**Gap between filled and empty levels and maximum atomic spin moment across bromine-doped crystals**

For 6 bromine-doped crystals, I give the gap between filled and empty levels and maximum atomic spin moment below. These are calculated values, obtained with PBEsol as implemented in GPAW.

| crystal | crystal structure | defect | gap between filled and empty levels (eV) | max. spin moment of an atom (μB) |
|---|---|---|---|---|
| LiHS | Pmc2_1 | Br-doped, cell of 24 atoms | 1.365 | 0.208 |
| Pt2SnS6 | – | Br-doped, sheet, cell of 27 atoms | 0.203 | 0.357 |
| GeSnSeS3 | P1 | Br-doped, cell of 36 atoms | 0.134 | 0.175 |
| W2MoSe3S3 | – | Br-doped, sheet, cell of 27 atoms | 0.102 | 0.320 |
| LiGaSe2 | Pna2_1 | Br-doped, cell of 32 atoms | 0.016 | 0.198 |
| TaCu3S4 | P-43m | Br-doped, cell of 32 atoms | 0.000 | 0.350 |

There is no evident trend connecting the maximum atomic spin moment with the gap between filled and empty levels in these data. Averaged over the 3 crystals that contain selenium, the maximum atomic spin moment is 0.231 μB, against 0.305 μB for the rest. The largest maximum atomic spin moment in the table belongs to Br-doped Pt2SnS6, at 0.357 μB, and the smallest to Br-doped GeSnSeS3, at 0.175 μB.